This section collects formation energy, elastic constant C12 and elastic constant C33 for 9 crystals that contain tantalum. The values are results of SevenNet-0 calculations carried out with SevenNet 0.13.0.

```
crystal    structure  formation energy (eV/atom)  C12 (GPa)  C33 (GPa)
LiTaO3           R3c                     -2.7481       53.4      230.4
KLiTa2O6          R3                     -2.6741       77.0      201.1
Na2TaNbO6        R-3                     -2.5625       79.4      222.9
Ta6In5      P6_3/mmc                      0.1904      100.7      204.4
TaCu2Rh       P4/mmm                     -0.0832      154.8      203.1
TiTaNbC3       P-3m1                     -0.7245      181.5      404.5
Ta2Ru9W       P4/mmm                     -0.1666      253.2      316.3
Ta3Cu5         P-6m2                      0.2833      389.8      325.9
TaCrN2        P4/mmm                     -0.7122      424.5      663.6
```

When the crystals are compared pairwise, the one with the higher formation energy mostly has the higher elastic constant C12 too. Not every pair follows the rule. For Ta6In5 the formation energy is 0.1904 eV/atom and for TaCrN2 it is -0.7122 eV/atom, yet the elastic constant C12 of Ta6In5 (100.7 GPa) is lower than that of TaCrN2 (424.5 GPa).